Computed density and mean nearest-neighbour distance, crystals of space group C2/m that contain iridium

For 7 crystals of space group C2/m that contain iridium, density and mean nearest-neighbour distance were calculated with MACE-MPA-0, using MACE. The results are collected below. Mean atomic mass follows from the formula alone and is not a result of the calculations.

| crystal | mean atomic mass (u) | density (g/cm³) | mean nearest-neighbour distance (Å) |
|---|---|---|---|
| Ti2Co3Pt2Ir | 107 | 13.03 | 2.6514 |
| HfNbIr2O8 | 65 | 9.13 | 2.0343 |
| RhIr3 | 170 | 19.75 | 2.7102 |
| Ta2Co3IrRu2 | 117 | 14.12 | 2.6669 |
| LiAg3Ir2O6 | 68 | 8.57 | 2.0565 |
| Ba3IrO6 | 70 | 6.63 | 2.1760 |
| Co4IrSi10 | 47 | 5.83 | 2.3256 |

No crystal in the table exceeds the density of RhIr3, 19.75 g/cm³, and none falls below that of Co4IrSi10, 5.83 g/cm³. Most crystals with a higher density also have a higher mean atomic mass, with some exceptions. Compare HfNbIr2O8 and Ba3IrO6. With 9.13 g/cm³, the density of HfNbIr2O8 is higher than the 6.63 g/cm³ of Ba3IrO6, yet its mean atomic mass, 65 u, is lower than 70 u. Volume per atom explains why Ba3IrO6 is less dense than HfNbIr2O8 despite its heavier atoms: 17.53 Å³ for Ba3IrO6 against 11.88 Å³ for HfNbIr2O8. Density equals mean atomic mass over volume per atom, so the volume difference decides the comparison. Crystals that contain oxygen, 3 in number, average 8.11 g/cm³ in density, compared with 13.18 g/cm³ for the rest.